# Calculated elastic constant C33 and Young's modulus, crystals that contain gold

Calculated values of elastic constant C33 and Young's modulus for 17 crystals that contain gold are given below. All runs used MACE-MPA-0 in MACE.

| crystal | C33 (GPa) | Young's modulus (GPa) |
|---|---|---|
| Rb4CoAuC4 (P-3m1) | 228 | 38 |
| Hf2CoAuSn2 (R3m) | 199 | 140 |
| FeAu4 (R-3m) | 174 | 51 |
| Al7GaAu4 (R3m) | 169 | 110 |
| Sc3AuRu2 (P4/mmm) | 168 | 143 |
| AuPd2Sn (P4/mmm) | 152 | 86 |
| Zn2NiAu (P4/mmm) | 150 | 122 |
| NbAu (P4/nmm) | 138 | 97 |
| AlInAu6 (P4/mmm) | 129 | 19 |
| AlGaAu (P4mm) | 120 | 31 |
| GaAuSe2 (P3m1) | 84 | 21 |
| Au8SO3 (P-42m) | 81 | 15 |
| In2Au2Sn (P-3m1) | 49 | 20 |
| KNaAu2 (P4/mmm) | 47 | 25 |
| InAuS2 (P3m1) | 35 | 12 |
| Cs5AuSb2 (R-3m) | 35 | 16 |
| Cs2AuBiI6 (P4/mmm) | 13 | 18 |

In most cases, a crystal with a higher elastic constant C33 also showed a higher Young's modulus. Rb4CoAuC4 and Zn2NiAu were one exception. Although Rb4CoAuC4 had the higher elastic constant C33 (228 GPa, against 150 GPa for Zn2NiAu), its Young's modulus of 38 GPa was lower than the 122 GPa of Zn2NiAu. Of the crystals in the table, Sc3AuRu2 had the highest Young's modulus (143 GPa) and InAuS2 the lowest Young's modulus (12 GPa).